Crystals of space group C2: volume per atom and band gap

This page collects calculated values of volume per atom and band gap for 8 crystals of space group C2. All calculations were carried out in SIESTA 5.4.2 with AM05.

```
crystal,volume per atom (Å³),band gap (eV)
Si2TeS3,25.849,2.048
Ga3In5Se8,26.600,0.546
Ta3NbN4,10.635,0.449
Ga3In5Te8,30.760,0.168
GaIn10Ge,24.948,0.000
Al2In6Sb5As3,31.140,0.000
Ga3In5S8,23.833,0.438
VCrP8,14.937,0.000
```

No clear relation between the volume per atom and the band gap is apparent in this table. Replacing one element by the next one down its group does not change the band gap in a single direction: Ga3In5S8 0.438 eV, Ga3In5Se8 0.546 eV, Ga3In5Te8 0.168 eV. Splitting the table by whether the crystals contain indium gives mean band gaps of 0.230 eV for those 5 and 0.832 eV for the rest. Band gaps calculated with AM05 are usually smaller than measured ones.